Summary of volumes per atom in crystals of four elements

For 12 crystals of four elements, volumes per atom were calculated with PBE in GPAW and are tabulated below. Mean atomic masses come directly from the formulas, not from the calculations.

| crystal | volume per atom (Å³) | mean atomic mass (u) |
|---|---|---|
| Ba2Sn2Te3Se3 (P-6m2) | 33.389 | 113.18 |
| ZnCd2Te2S (P3m1) | 30.420 | 96.24 |
| Ga2Tl2SeS3 (Pm) | 25.277 | 90.42 |
| Hf2SiGeO8 (P-4m2) | 24.960 | 48.81 |
| In2CuAg3Sn2 (Pm) | 21.429 | 106.78 |
| Ba2TaSbO6 (P4/mmm) | 15.552 | 67.34 |
| Sr2ZrHfO6 (P4/mmm) | 14.403 | 54.09 |
| TaWMo2Si8 (I-4m2) | 13.932 | 65.11 |
| Sr2HfTiO6 (I4/m) | 13.129 | 49.76 |
| TiMn2Co4Sb (P4/mmm) | 13.061 | 64.40 |
| MgCdGe2O6 (R3) | 10.914 | 37.80 |
| Si4GePbN8 (R3m) | 9.950 | 36.02 |

A larger volume per atom mostly goes with a higher mean atomic mass. Compared with TaWMo2Si8, Hf2SiGeO8 has a larger volume per atom (24.960 Å³, 13.932 Å³) and still a lower mean atomic mass (48.81 u, 65.11 u).